# Band gap and effective electron mass for a set of crystals that contain tin

The following table contains calculated values of the band gap and effective electron mass for 6 crystals that contain tin. The calculations were carried out in VASP with r2SCAN+rVV10. Relaxation of the crystal structures had been carried out with PBE+D3(BJ) in advance.

| crystal | structure | band gap (eV) | electron mass (mₑ) |
|---|---|---|---|
| SnCl4 | P2/c | 2.7 | 0.807 |
| ZnSnO2 | P2_1/m | 1.0 | 0.378 |
| SnSb2O6 | R3 | 1.6 | 1.182 |
| PtSnS4 | P-3m1 | 0.8 | 0.410 |
| PtSn2SeS5 | P3m1 | 0.7 | 0.381 |
| MgSnO2 | P4mm | 1.7 | 0.492 |

Crystals with a larger effective electron mass mostly have a larger band gap as well. This does not hold for SnSb2O6 and SnCl4. The effective electron mass of SnSb2O6 is larger (1.182 mₑ against 0.807 mₑ), but its band gap is smaller (1.6 eV against 2.7 eV). SnSb2O6 is found to have the largest effective electron mass in the table (1.182 mₑ), while ZnSnO2 has the smallest (0.378 mₑ).